Each of the 10 films that contain platinum in this table comes with its work function and density of states near the Fermi level, as calculated with r2SCAN in VASP 6.6.1. The atomic positions and cell shapes come from an earlier relaxation with LDA.

| crystal | crystal structure | film | work function (eV) | DOS within 0.2 eV of the Fermi level (states/eV per atom) |
|---|---|---|---|---|
| CuPt(10-11) | R-3m | 6.9 Å | 5.29 | 0.777 |
| ZnPt3(111) | Cu3Au type | 6.7 Å | 5.25 | 0.907 |
| Ni4PtSi2Ge(100) | – | 9 Å, Pt at the surface | 5.08 | 0.452 |
| PtIrSi2(100) | – | 7 Å, Ir at the surface | 4.96 | 0.434 |
| FeCoNiPt(110) | P4mm | 5.5 Å | 4.90 | 0.728 |
| PdPt(100) | P4/nmm | 6.9 Å | 4.83 | 1.745 |
| Pt2IrRuSi4(100) | – | 7 Å, Ru at the surface | 4.82 | 0.501 |
| NiPt2IrSi4(100) | – | 7 Å, Ni at the surface | 4.79 | 0.357 |
| Ni2PdPtSi2(11-20) | P3m1 | 3.9 Å | 4.62 | 0.656 |
| CdNiPt2(010) | C2/m | 6.9 Å | 4.50 | 1.185 |

Sorting the crystals by density of states near the Fermi level does not bring any clear order to their work functions.